Computed formation energy, volume per atom and density for crystals that contain titanium

Using PBEsol as implemented in VASP, we computed the formation energy, volume per atom and density of 18 crystals that contain titanium. The table below summarizes these values. The mean atomic mass in the table is not a calculated result, but follows directly from the chemical formula.

\begin{tabular}{lrrrr}
\hline
crystal & formation energy (eV/atom) & mean atomic mass (u) & volume per atom (Å³) & density (g/cm³) \\
\hline
Ca2TiGeAs4 (I-4) & -0.560 & 63 & 24.415 & 4.3 \\
ZrTi6TaSi8 (Pmm2) & -0.570 & 49 & 14.730 & 5.5 \\
TiTaSiGe (Pmmm) & -0.387 & 82 & 15.485 & 8.8 \\
TiInAgPd (F-43m) & -0.237 & 94 & 16.659 & 9.4 \\
ZrTiAl6 (I4mm) & -0.455 & 38 & 16.284 & 3.8 \\
TiGaSb (Fdd2) & -0.413 & 80 & 17.969 & 7.4 \\
Mg2TiO4 (P-3m1) & -2.895 & 23 & 11.296 & 3.4 \\
Ti2Nb3CN4 (Immm) & -1.369 & 44 & 10.142 & 7.2 \\
TiAl2Ni3 (P-3m1) & -0.648 & 46 & 12.151 & 6.3 \\
TiVHg (I4mm) & 0.078 & 100 & 16.474 & 10.1 \\
Ti3MoGe4 (R3) & -0.483 & 66 & 15.584 & 7.1 \\
TiNbS4 (Cmmm) & -1.099 & 45 & 19.349 & 3.8 \\
TiGe2O6 (C2) & -2.151 & 32 & 15.238 & 3.5 \\
TiSnO4 (Pmn2\_1) & -2.436 & 38 & 11.282 & 5.7 \\
BaTi2PbO6 (P4/mmm) & -2.808 & 54 & 12.354 & 7.2 \\
ZrHfTiS6 (P3m1) & -1.243 & 57 & 17.492 & 5.4 \\
Ti2Ni3S2 (R-3m) & -0.528 & 48 & 13.012 & 6.1 \\
Ti2AlCu (P4mm) & -0.237 & 47 & 14.849 & 5.2 \\
\hline
\end{tabular}

The values of the formation energy span from -2.895 eV/atom, found for Mg2TiO4, to 0.078 eV/atom, found for TiVHg. The formation energy and the mean atomic mass largely move together, so a higher formation energy mostly comes with a higher mean atomic mass. Compare ZrTiAl6 with BaTi2PbO6. The formation energy is higher for ZrTiAl6 (-0.455 eV/atom against -2.808 eV/atom), but the mean atomic mass of ZrTiAl6 is lower (38 u against 54 u). Another case that runs against the trend involves Ti2AlCu and Ca2TiGeAs4. Although the formation energy of Ti2AlCu is higher (-0.237 eV/atom versus -0.560 eV/atom), its mean atomic mass (47 u) is lower than that of Ca2TiGeAs4 (63 u). The 4 crystals that contain oxygen have a mean formation energy of -2.572 eV/atom, while the others average -0.582 eV/atom.